# Results on density of states near the Fermi level and mean nearest-neighbour distance for crystals of space group P-6m2

So far, 9 crystals of space group P-6m2 have been calculated with PBE in VASP, and their density of states near the Fermi level and mean nearest-neighbour distance are listed in the table.

| crystal | DOS within 0.2 eV of the Fermi level (states/eV per atom) | mean nearest-neighbour distance (Å) |
|---|---|---|
| TiTaRu2 | 0.985 | 2.65 |
| Hf2Ta2CN3 | 0.332 | 2.23 |
| Sc6BiSb | 1.389 | 3.17 |
| Nb2CO | 0.124 | 2.25 |
| Ti4AlCdC2 | 0.540 | 2.33 |
| CdAuSn2 | 0.475 | 2.89 |
| BaLaZn2Ge2 | 0.439 | 2.81 |
| In2CuSnO6 | 0.184 | 2.04 |
| Hf4AlInC2 | 0.268 | 2.47 |

Among these crystals, Sc6BiSb has the highest density of states near the Fermi level (1.389 states/eV per atom) and Nb2CO the lowest (0.124 states/eV per atom). Looking across the table, density of states near the Fermi level and mean nearest-neighbour distance tend to rise together, although the trend is not strict. Against this trend, TiTaRu2 has a higher density of states near the Fermi level than CdAuSn2 (0.985 states/eV per atom and 0.475 states/eV per atom), but its mean nearest-neighbour distance of 2.65 Å is smaller than the 2.89 Å of CdAuSn2. For the rest of the table the mean density of states near the Fermi level is 0.694 states/eV per atom, whereas the 4 crystals that contain carbon average 0.316 states/eV per atom.